Calculated values of band gaps are reported here for 7 crystals that contain rubidium. They were obtained with VASP at the r2SCAN0 level. The structures employed here were taken from earlier relaxations performed with PBEsol. The mean atomic mass requires no calculation, being determined by the composition of each crystal.

```
crystal,structure,mean atomic mass (u),band gap (eV)
RbMg4ScAs4,P2/m,52.7,2.0
RbYMg4As4,P2/m,57.1,2.3
RbLaMg4As4,P2/m,62.1,2.4
CsRb3Br4,Pm-3m,88.6,6.4
CsRbBr2,P4/mmm,94.5,6.5
Cs3RbBr4,Pm-3m,100.5,6.5
RbBr,rock salt,82.7,6.6
```

The values of band gap span the interval between 2.0 eV, for RbMg4ScAs4, and 6.6 eV, for RbBr. As a rule, though not in every case, the mean atomic mass is higher for crystals whose band gap is larger. A comparison of RbBr and CsRbBr2 runs against this tendency. RbBr has the larger band gap of the two (6.6 eV against 6.5 eV), while its mean atomic mass (82.7 u) is lower than that of CsRbBr2 (94.5 u). The mean band gap is 6.5 eV for the 4 crystals that contain bromine and 2.2 eV for those that do not.